Maximum atomic spin moment and density of states near the Fermi level of crystals of two elements

The following 13 crystals of two elements are listed with their maximum atomic spin moment and density of states near the Fermi level, as calculated with WC in the program SIESTA.

| crystal | structure | max. spin moment of an atom (μB) | DOS within 0.2 eV of the Fermi level (states/eV per atom) |
|---|---|---|---|
| CoAg3 | Imm2 | 1.74 | 1.04 |
| Mn3Ge | Cu3Au type | 1.76 | 1.16 |
| FeNi | P2/m | 2.59 | 0.77 |
| MnZn | CsCl type | 2.88 | 0.50 |
| CoSi | P4/mmm | 0.46 | 0.56 |
| TiAu | CsCl type | 0.78 | 1.25 |
| VC | WC type | 0.60 | 0.73 |
| FePd | P4/mmm | 2.94 | 0.65 |
| FePb | P2_13 | 2.54 | 1.08 |
| CrO2 | P4_2/mnm | 2.05 | 0.22 |
| Fe2Ni | cubic Laves | 2.08 | 0.79 |
| Fe2Ni | I4/mmm | 2.51 | 0.77 |
| FeGe | P2_13 | 1.15 | 0.84 |

No consistent pattern links the maximum atomic spin moment to the density of states near the Fermi level in these data.